**Calculated band gap and net spin moment per atom of crystals with the spinel structure**

The table below lists the band gap and net spin moment per atom of 10 crystals with the spinel structure, as calculated with PBEsol in Quantum ESPRESSO. Before the present calculations, PBE had been used to relax the crystal structures. It should be stated that the mean atomic mass follows from the formula alone and is not a calculated quantity.

```
crystal   mean atomic mass (u)  band gap (eV)  net moment per atom (μB)
Mn2ZnSe4                 70.16            0.0                     1.124
Cr2HgS4                  61.83            0.0                     0.856
Cr2FeS4                  41.15            0.0                     1.394
ZnCr2S4                  42.52            0.0                     0.855
Mn2ZnTe4                 97.95            0.0                     1.113
Cr2CdS4                  49.23            0.4                     0.857
Al2CoO4                  25.27            0.7                     0.000
ZnCr2O4                  33.34            0.9                     0.857
MnCr2O4                  31.85            1.1                     0.143
MnAl2O4                  24.70            2.2                     0.000
```

Averaged over the 4 crystals that contain oxygen, the band gap is 1.2 eV. For the remaining crystals the mean is 0.1 eV. Crystals with a higher mean atomic mass tend to have a smaller band gap, although the relation is not strict. This does not hold for Cr2CdS4 and Cr2FeS4. The mean atomic mass is 49.23 u for Cr2CdS4 and 41.15 u for Cr2FeS4, while the band gap is 0.4 eV and 0.0 eV, so the band gap of Cr2CdS4 is larger.